For 10 point defects in crystals that contain vanadium we calculated outward shift of the neighbours and maximum shift of a host atom with PBEsol, using VASP 6.6.1, and collected the results in the table.

```
crystal	crystal structure	defect	mean outward shift of neighbours (Å)	max. shift of a host atom (Å)
VPO5	C2/m	P vacancy, cell of 27 atoms	-0.397	1.827
ZrV2	cubic Laves	V-on-Zr antisite, cell of 24 atoms	-0.072	0.089
Ta2VC3	P-3m1	V-on-Ta antisite, cell of 24 atoms	-0.038	0.124
TaVN	P4/nmm	V-on-Ta antisite, cell of 24 atoms	-0.026	0.032
VCoSi	half-Heusler	Co-on-V antisite, cell of 24 atoms	-0.017	0.017
V3Co	Pm-3n	V-on-Co antisite, cell of 32 atoms	0.015	0.018
Nb2VN3	R32	Nb-on-V antisite, cell of 24 atoms	0.034	0.035
TaNbVC3	P3m1	V vacancy, cell of 23 atoms	0.042	0.100
NbVC	P3m1	Nb vacancy, cell of 26 atoms	0.062	0.064
HfTiV2O8	Cmm2	V vacancy (site 1 of 2), cell of 23 atoms	0.156	0.308
```

The V vacancy in HfTiV2O8 tops the table in outward shift of the neighbours with 0.156 Å, while the P vacancy in VPO5 comes last with -0.397 Å. The outward shifts of the neighbours do not follow the maximum shifts of a host atom in any recognisable pattern.